## Films with (0001) faces: density of states near the Fermi level and work function

This table gives density of states near the Fermi level and work function for 15 films with (0001) faces. They were computed in GPAW at the rSCAN level. The crystal structures were relaxed beforehand with PBEsol.

```json
[
  {"crystal": "Sc(0001)", "crystal structure": "hcp", "film": "10.2 Å", "DOS within 0.2 eV of the Fermi level (states/eV per atom)": 2.389, "work function (eV)": 3.799},
  {"crystal": "Rh(0001)", "crystal structure": "hcp", "film": "6.5 Å", "DOS within 0.2 eV of the Fermi level (states/eV per atom)": 1.980, "work function (eV)": 5.333},
  {"crystal": "NbGe2(0001)", "crystal structure": "P6_222", "film": "6.8 Å", "DOS within 0.2 eV of the Fermi level (states/eV per atom)": 0.947, "work function (eV)": 4.281},
  {"crystal": "TaGe2(0001)", "crystal structure": "–", "film": "9 Å, Ge at the surface", "DOS within 0.2 eV of the Fermi level (states/eV per atom)": 0.759, "work function (eV)": 4.454},
  {"crystal": "Co(0001)", "crystal structure": "P6_3/mmc", "film": "13.9 Å", "DOS within 0.2 eV of the Fermi level (states/eV per atom)": 0.711, "work function (eV)": 5.114},
  {"crystal": "NbSi2(0001)", "crystal structure": "P6_222", "film": "10.9 Å", "DOS within 0.2 eV of the Fermi level (states/eV per atom)": 0.701, "work function (eV)": 4.120},
  {"crystal": "Rh3Si2(0001)", "crystal structure": "–", "film": "10 Å, Rh at the surface", "DOS within 0.2 eV of the Fermi level (states/eV per atom)": 0.527, "work function (eV)": 4.654},
  {"crystal": "In(0001)", "crystal structure": "P6_3/mmc", "film": "8.1 Å", "DOS within 0.2 eV of the Fermi level (states/eV per atom)": 0.469, "work function (eV)": 4.052},
  {"crystal": "MgAl2(0001)", "crystal structure": "CdI2 type", "film": "21.5 Å", "DOS within 0.2 eV of the Fermi level (states/eV per atom)": 0.412, "work function (eV)": 4.109},
  {"crystal": "MgTl2(0001)", "crystal structure": "–", "film": "7 Å, Tl at the surface", "DOS within 0.2 eV of the Fermi level (states/eV per atom)": 0.396, "work function (eV)": 3.719},
  {"crystal": "TaGeAs(0001)", "crystal structure": "–", "film": "9 Å, As at the surface", "DOS within 0.2 eV of the Fermi level (states/eV per atom)": 0.388, "work function (eV)": 4.550},
  {"crystal": "Au(0001)", "crystal structure": "P6_3/mmc", "film": "16.7 Å", "DOS within 0.2 eV of the Fermi level (states/eV per atom)": 0.295, "work function (eV)": 5.307},
  {"crystal": "Pt2Si3(0001)", "crystal structure": "P6_3/mmc", "film": "18.0 Å", "DOS within 0.2 eV of the Fermi level (states/eV per atom)": 0.284, "work function (eV)": 4.383},
  {"crystal": "Ag(0001)", "crystal structure": "P6_3/mmc", "film": "16.3 Å", "DOS within 0.2 eV of the Fermi level (states/eV per atom)": 0.276, "work function (eV)": 4.585},
  {"crystal": "PtRh2Si2(0001)", "crystal structure": "–", "film": "10 Å, Pt at the surface", "DOS within 0.2 eV of the Fermi level (states/eV per atom)": 0.260, "work function (eV)": 4.872}
]
```

At 5.333 eV, the work function of Rh(0001) is the largest in the table. The smallest is that of MgTl2(0001), at 3.719 eV. The density of states near the Fermi level and the work function show no clear relation in this table. The mean work function is 4.953 eV for the 3 crystals that contain rhodium and 4.373 eV for the others.